The following table gives substitution energy, change in volume per atom and maximum gap near the Fermi level for 16 silicon-doped crystals that contain oxygen. The values were obtained with r2SCAN, as implemented in the unnamed code.

```
crystal    crystal structure                      defect  substitution energy (eV)  change in volume (%)  max. gap near the Fermi level (eV)
InBO3                   R-3c  Si-doped, cell of 40 atoms                     2.630                  2.81                               3.002
GaIn3O6                   R3  Si-doped, cell of 40 atoms                    -1.135                 -1.42                               1.885
BaIn2O4               P2_1/m  Si-doped, cell of 28 atoms                    -0.110                 -1.85                               2.371
Ca2SnO4                 Pbam  Si-doped, cell of 28 atoms                    -1.785                 -3.83                               3.375
Ba2In2O5                Ima2  Si-doped, cell of 36 atoms                    -1.619                 -2.92                               0.974
Na7Al3O8                 P-1  Si-doped, cell of 36 atoms                     1.576                  1.45                               3.214
Ba2SnO4               I4/mmm  Si-doped, cell of 35 atoms                    -1.923                 -3.25                               3.272
PbTiO3                  P4mm  Si-doped, cell of 40 atoms                     0.719                  0.92                               1.518
BaTiO3                  P4mm  Si-doped, cell of 30 atoms                     9.945                 10.40                               1.389
Sc2AlGaO6                 R3  Si-doped, cell of 40 atoms                     0.641                 -0.99                               4.772
YScAlInO6                 R3  Si-doped, cell of 40 atoms                     2.987                 -1.01                               3.455
Al3GaO6                   R3  Si-doped, cell of 40 atoms                     2.337                  0.44                               5.525
Sc2AlInO6                 R3  Si-doped, cell of 40 atoms                     3.510                  0.59                               3.991
LiTaO3                   R3c  Si-doped, cell of 40 atoms                     9.572                  4.06                               2.629
CsPH2O4               P2_1/m  Si-doped, cell of 32 atoms                     1.008                  4.67                               5.543
CaO                rock salt  Si-doped, cell of 32 atoms                    11.168                  6.14                               1.360
```

In this table, the maximum gap near the Fermi level and the change in volume per atom show no clear relation.

Energies of the neutral defects are referenced to the pure elements, with which atoms are exchanged.